**Minimum direct gap, density and volume per atom of elemental crystals**

The table below lists minimum direct gap, density and volume per atom for 14 elemental crystals. All values are calculated, using r2SCAN+D3(BJ) in VASP 6.6.1.

```
crystal  structure  minimum direct gap (eV)  density (g/cm³)  volume per atom (Å³)
Te          P3_121                    0.315            6.198                34.185
Se          P3_121                    1.283            4.856                27.006
I             Cmce                    1.333            5.073                41.541
Se          P2_1/c                    1.509            4.304                30.471
Br            Cmce                    1.668            4.260                31.145
Se             R-3                    1.710            4.806                27.283
S              R-3                    2.294            2.304                23.108
S             Pnnm                    2.547            2.081                25.585
S           P3_121                    2.574            2.140                24.877
Cl            Cmce                    2.720            2.250                26.160
O           P3_221                    4.256            2.294                11.581
C          diamond                    5.861            3.550                 5.619
N             Pa-3                    7.780            1.178                19.744
N             C2/c                    7.864            1.184                19.644
```

Crystals with a larger minimum direct gap mostly have a lower density. It's a tendency, not a rule. C and S (Pnnm) go against this. C has the larger minimum direct gap of the two (5.861 eV against 2.547 eV), but its density is higher: 3.550 g/cm³ against 2.081 g/cm³.